**Calculated change in volume per atom and distance to the site's neighbours of point defects in crystals that contain silicon**

I computed the change in volume per atom and distance to the site's neighbours of 9 point defects in crystals that contain silicon at the MACE-MPA-0 level with MACE 0.3.16, and the table below summarizes the values.

| crystal | crystal structure | defect | change in volume (%) | mean distance to neighbours (Å) |
|---|---|---|---|---|
| PtSi | Pnma | 6.25% Ge | 0.7 | 2.670 |
| SnSiO4 | Cmmm | 25% N | 1.7 | 2.046 |
| NiPtSi2 | P4mm | 25% Au | 1.4 | 2.536 |
| LiSiBO4 | I-4 | Zn-doped, cell of 35 atoms | 7.4 | 1.910 |
| Si3Sn | P-4m2 | Sb-doped, cell of 32 atoms | -0.2 | 2.630 |
| Si13Ge3 | Cm | P-doped, cell of 32 atoms | -0.8 | 2.371 |
| NiPdSiGe | Pmm2 | 12.5% Cu | 0.4 | 2.671 |
| IrRuSi2 | P4/mmm | Ni-doped, cell of 32 atoms | -0.7 | 2.693 |
| Mg2SiO4 | spinel | Se-doped, cell of 28 atoms | 8.1 | 2.171 |

The change in volume per atom and the distance to the site's neighbours mostly move in opposite directions in this table: a larger change in volume per atom usually goes with a smaller distance to the site's neighbours. For PtSi with 6.25% Ge and P-doped Si13Ge3, the trend is reversed: PtSi with 6.25% Ge has the larger change in volume per atom of the two (0.7 % and -0.8 %), but the distance to the site's neighbours of PtSi with 6.25% Ge (2.670 Å) is larger than that of P-doped Si13Ge3 (2.371 Å).

Of the crystals in the table, 3 contain oxygen. Their mean distance to the site's neighbours is 2.042 Å, while that of the others is 2.595 Å. Ni-doped IrRuSi2 has the largest distance to the site's neighbours in the table, at 2.693 Å, while the smallest distance to the site's neighbours, 1.910 Å, belongs to Zn-doped LiSiBO4.